Here are 7 point defects in crystals that contain oxygen. The distance to the site's neighbours and change in volume per atom in each row come from PBE calculations run in SIESTA 5.4.2.

| crystal | crystal structure | defect | mean distance to neighbours (Å) | change in volume (%) |
|---|---|---|---|---|
| Ba2TiSnO6 | P4mm | 16.7% F | 2.343 | 12.1 |
| CuOsO3 | R-3c | Ag-doped, cell of 40 atoms | 2.184 | 1.2 |
| ZrO2 | Ccce | 6.25% F, +1.5% biaxial strain in the (110) plane | 2.174 | 0.6 |
| Sr2HfRuO6 | I4/m | 16.7% N | 2.009 | 1.1 |
| SiO2 | C2 | Ga-doped, cell of 24 atoms | 1.862 | 0.5 |
| CsReO4 | I4_1/amd | W-doped, cell of 24 atoms | 1.802 | 0.9 |
| CdHClO | P6_3mc | N-doped, cell of 32 atoms | 1.052 | 0.4 |

Crystals with a larger change in volume per atom mostly have a larger distance to the site's neighbours too. Sr2HfRuO6 with 16.7% N and ZrO2 with 6.25% F go against this. Sr2HfRuO6 with 16.7% N has the larger change in volume per atom, 1.1 % to 0.6 %, while its distance to the site's neighbours of 2.009 Å is smaller than the 2.174 Å of ZrO2 with 6.25% F. The distance to the site's neighbours ranges from 1.052 Å for N-doped CdHClO up to 2.343 Å for Ba2TiSnO6 with 16.7% F.